## Crystals that contain germanium: bulk modulus, band gap, Grüneisen parameter and linear thermal expansion coefficient at 300 K

Here are 13 crystals that contain germanium. We calculated their bulk modulus, band gap, Grüneisen parameter and linear thermal expansion coefficient at 300 K with r2SCAN, using VASP 6.6.1.

| crystal | bulk modulus (GPa) | band gap (eV) | Grüneisen parameter at 300 K | linear thermal expansion at 300 K (×10⁻⁶/K) |
|---|---|---|---|---|
| Mg2Ge (P4/nmm) | 56 | 0.0 | 1.88 | 21.9 |
| Mg2Ge (Pnma) | 58 | 0.0 | 1.73 | 19.5 |
| GeSiC2 (P-4m2) | 212 | 1.8 | 0.80 | 2.8 |
| NiSiGe (half-Heusler) | 138 | 0.0 | 1.77 | 11.4 |
| Si3GeO8 (Pmmm) | 297 | 4.9 | 1.23 | 4.2 |
| NiGe2 (fluorite) | 123 | 0.0 | 1.92 | 13.5 |
| Si3GeO8 (Cmmm) | 296 | 4.8 | 1.23 | 4.2 |
| Si3Ge (Fmm2) | 83 | 0.3 | 0.49 | 3.1 |
| Ni4Si5Ge3 (P-43m) | 141 | 0.0 | 1.77 | 11.3 |
| Si3GeC4 (P-43m) | 220 | 2.0 | 0.77 | 2.6 |
| Si7Ge (Amm2) | 94 | 0.7 | 0.54 | 3.1 |
| Ni2SiGe3 (Pn-3m) | 133 | 0.0 | 1.84 | 12.2 |
| GeO2 (Pa-3) | 282 | 1.8 | 1.45 | 5.6 |

Put the linear thermal expansion coefficient at 300 K next to the Grüneisen parameter. Mostly, when one goes up, so does the other. The trend isn't perfect. Compare Mg2Ge (Pnma) with Ni2SiGe3. Linear thermal expansion coefficient at 300 K: 19.5 ×10⁻⁶/K and 12.2 ×10⁻⁶/K. Grüneisen parameter: 1.73 and 1.84. So Mg2Ge (Pnma) has the larger linear thermal expansion coefficient at 300 K, but its Grüneisen parameter is smaller. Same thing with Si3Ge and Si3GeC4. Look at linear thermal expansion coefficient at 300 K first. Si3Ge is at 3.1 ×10⁻⁶/K and Si3GeC4 is at 2.6 ×10⁻⁶/K, so Si3Ge has the larger linear thermal expansion coefficient at 300 K. Now Grüneisen parameter. Si3Ge is at 0.49 and Si3GeC4 is at 0.77. So the Grüneisen parameter of Si3Ge is smaller. Average the Grüneisen parameter over the 4 crystals that contain nickel. You get 1.82. Over the rest, 1.12.